For this report, 16 crystals that contain aluminium were studied. Their net spin moments per atom, as calculated with PBEsol in FLEUR, are shown in the table. The column with the mean atomic mass follows from the formula alone and is not a calculated result.

| crystal | structure | mean atomic mass (u) | net moment per atom (μB) |
|---|---|---|---|
| CrAl8Mo | C2/m | 36.38 | 0.1 |
| Al6Co2Ni2CuPt | Pmm2 | 54.65 | 0.1 |
| Al2Ni9Ge | P4/mmm | 54.57 | 0.1 |
| Mn3Al6CoCu2 | P4/mmm | 42.73 | 0.5 |
| Mn2Al2SiGe | P4mm | 44.09 | 0.6 |
| EuYAl6Ru4 | P6/mmm | 67.25 | 0.6 |
| LaAlFe2O6 | R32 | 37.36 | 0.6 |
| AlCo2 | cubic Laves | 48.28 | 0.8 |
| ZrMn6Al3As3 | P-6m2 | 55.89 | 0.9 |
| AlFe3Si | Pm-3m | 44.52 | 1.0 |
| MnAlCo2 | Heusler | 49.95 | 1.0 |
| Al4Co15 | P4/mmm | 52.21 | 1.1 |
| AlFe3H | Pm-3m | 39.11 | 1.2 |
| AlFe3 | Fm-3m | 48.63 | 1.4 |
| AlFe2Co3 | P-3m1 | 52.58 | 1.6 |
| AlFe7 | I4/mmm | 52.24 | 1.7 |

Comparing the net spin moment per atom with the mean atomic mass does not show a clear pattern in this table. Taking only the 6 crystals that contain iron, the mean net spin moment per atom comes out as 1.2 μB, compared with 0.6 μB for the remaining ones.